The table lists the formation energy and density of states near the Fermi level of 11 crystals of two elements, all calculated with r2SCAN in GPAW.

| crystal | formation energy (eV/atom) | DOS within 0.2 eV of the Fermi level (states/eV per atom) |
|---|---|---|
| Ni2Cu5 (C2/m) | 0.04 | 0.497 |
| YS (NiAs type) | -2.19 | 0.495 |
| GeC (WC type) | 1.64 | 0.353 |
| Ti3Au (Pm-3n) | -0.39 | 0.902 |
| Cu3S2 (P4mm) | -0.18 | 0.646 |
| PdF2 (rutile) | -1.20 | 0.848 |
| Mg2Ni (antifluorite) | 0.13 | 0.373 |
| TiPd (P4/nmm) | -0.54 | 0.954 |
| Cu2Pt (P2_1/m) | -0.13 | 0.394 |
| Ir7Sb (Fm-3m) | 0.07 | 0.759 |
| Ga3Ge (P6_3/mmc) | 0.24 | 0.436 |

On the whole, the crystals with the higher formation energy have the lower density of states near the Fermi level. Compare Ti3Au and YS. The formation energy of Ti3Au is higher, -0.39 eV/atom against -2.19 eV/atom, but its density of states near the Fermi level is higher: 0.902 states/eV per atom against 0.495 states/eV per atom. The trend fails for Ir7Sb and Cu2Pt too. Here Ir7Sb carries the higher formation energy (0.07 eV/atom against -0.13 eV/atom), while the density of states near the Fermi level of Ir7Sb, 0.759 states/eV per atom, is higher than the 0.394 states/eV per atom of Cu2Pt. The density of states near the Fermi level is highest for TiPd and lowest for GeC: 0.954 states/eV per atom against 0.353 states/eV per atom.